**Calculated surface energy and mean nearest-neighbour distance of films that contain titanium**

The table below lists the surface energy and mean nearest-neighbour distance of 18 films that contain titanium. All values were calculated with PET-OMat-S in UPET.

```
crystal          crystal structure    film  surface energy (J/m²)  mean nearest-neighbour distance (Å)
Ti4CN3(010)                   C2/m   7.5 Å                  2.827                                 2.04
Ti3CN2(001)                   Immm  13.6 Å                  2.471                                 2.09
HfTiN(100)                  Pmn2_1   7.8 Å                  2.271                                 2.06
TiCoNi2Si2(010)             Pmc2_1  13.7 Å                  2.081                                 2.32
TiTaSi2(100)                  Immm   5.3 Å                  1.907                                 2.58
TiAlNiRu(110)                 P4mm   8.7 Å                  1.895                                 2.52
HfTiSi2(010)                P2_1/m   3.7 Å                  1.868                                 2.54
TiNb(100)                     Cmmm   6.4 Å                  1.804                                 2.75
TiTaAl4(100)                  P2/m  18.1 Å                  1.653                                 2.72
TiAu2(001)                  I4/mmm  12.7 Å                  1.572                                 2.82
TiPt3(111)              Cu3Au type   4.5 Å                  1.525                                 2.60
TiS(11-20)                 WC type   6.5 Å                  1.431                                 2.42
TiCoNiSi6(100)                I4mm   5.5 Å                  1.423                                 2.35
TiTa2C3(100)                  C2/m  13.2 Å                  1.417                                 2.16
TiGe2(001)                    Fddd  10.9 Å                  1.329                                 2.62
Ti3Se4(0001)                P6_3/m   8.9 Å                  0.682                                 2.50
TiO2(100)                     C2/m   5.8 Å                  0.379                                 1.86
LaTi2TaO8(100)               I-4m2  10.6 Å                  0.219                                 1.88
```

The surface energy ranges from 0.219 J/m² for LaTi2TaO8(100) to 2.827 J/m² for Ti4CN3(010). Knowing the mean nearest-neighbour distance of a crystal in this table says little about its surface energy.

Among the 3 entries that contain nitrogen, the mean surface energy is 2.523 J/m². Among the other entries, it is 1.412 J/m². The mean nearest-neighbour distance hardly separates TiAlNiRu(110) (2.52 Å) from Ti3Se4(0001) (2.50 Å). The surface energy does, with 1.895 J/m² against 0.682 J/m².